Below are 13 crystals of space group P6/mmm that contain boron. Their formation energy and net spin moment per atom were calculated using PBE as implemented in VASP 6.6.1.

| crystal | formation energy (eV/atom) | net moment per atom (μB) |
|---|---|---|
| Y5Ni19B6 | -0.483 | 0.00 |
| LaYNi8B2 | -0.472 | 0.00 |
| YFeCo3B | -0.326 | 0.75 |
| Y3Co13B2 | -0.234 | 0.79 |
| YNi4B | -0.492 | 0.00 |
| Y2Fe3Co5B2 | -0.274 | 0.88 |
| La3Co13B2 | -0.140 | 0.72 |
| Sc3Co13B2 | -0.236 | 0.79 |
| LaCo3NiB | -0.247 | 0.35 |
| LuMn3NiB | -0.189 | 1.04 |
| CaNi4B | -0.308 | 0.00 |
| YCrIr3B | -0.510 | 0.00 |
| YCo4B | -0.301 | 0.63 |

The mean net spin moment per atom is 0.70 μB for the 7 crystals that contain cobalt and 0.17 μB for the others. The net spin moment per atom generally follows the formation energy: where one is higher, the other is usually larger. Compare La3Co13B2 and Y2Fe3Co5B2: -0.140 eV/atom against -0.274 eV/atom for the formation energy, but 0.72 μB against 0.88 μB for the net spin moment per atom, so the net spin moment per atom of La3Co13B2 is smaller despite its higher formation energy. LaCo3NiB and YFeCo3B are a further exception: LaCo3NiB has the higher formation energy (-0.247 eV/atom against -0.326 eV/atom), yet its net spin moment per atom is smaller (0.35 μB against 0.75 μB).